The table below lists the maximum atomic spin moment and maximum gap near the Fermi level of 6 point defects in crystals that contain tantalum, all calculated with LAK in VASP. The crystal structures used here had been relaxed beforehand with PBEsol.

```json
[
  {"crystal": "Ba2TaAlO6", "crystal structure": "Fm-3m", "defect": "Ta vacancy, cell of 39 atoms", "max. spin moment of an atom (μB)": 0.5, "max. gap near the Fermi level (eV)": 4.1},
  {"crystal": "LaLuTa2O8", "crystal structure": "C2", "defect": "Ta interstitial, cell of 25 atoms", "max. spin moment of an atom (μB)": 0.3, "max. gap near the Fermi level (eV)": 2.9},
  {"crystal": "LuTaO4", "crystal structure": "C2/c", "defect": "W-doped, cell of 24 atoms", "max. spin moment of an atom (μB)": 0.8, "max. gap near the Fermi level (eV)": 2.8},
  {"crystal": "LiTaGeO5", "crystal structure": "C2/c", "defect": "Ta vacancy, cell of 31 atoms", "max. spin moment of an atom (μB)": 0.8, "max. gap near the Fermi level (eV)": 2.7},
  {"crystal": "Ta2NbVO10", "crystal structure": "Pm", "defect": "5% N", "max. spin moment of an atom (μB)": 0.6, "max. gap near the Fermi level (eV)": 1.7},
  {"crystal": "TaAlPb2O6", "crystal structure": "Pmm2", "defect": "O vacancy (site 2 of 5), cell of 39 atoms", "max. spin moment of an atom (μB)": 0.0, "max. gap near the Fermi level (eV)": 1.7}
]
```

Knowing the maximum gap near the Fermi level of a crystal in this table tells us little about its maximum atomic spin moment.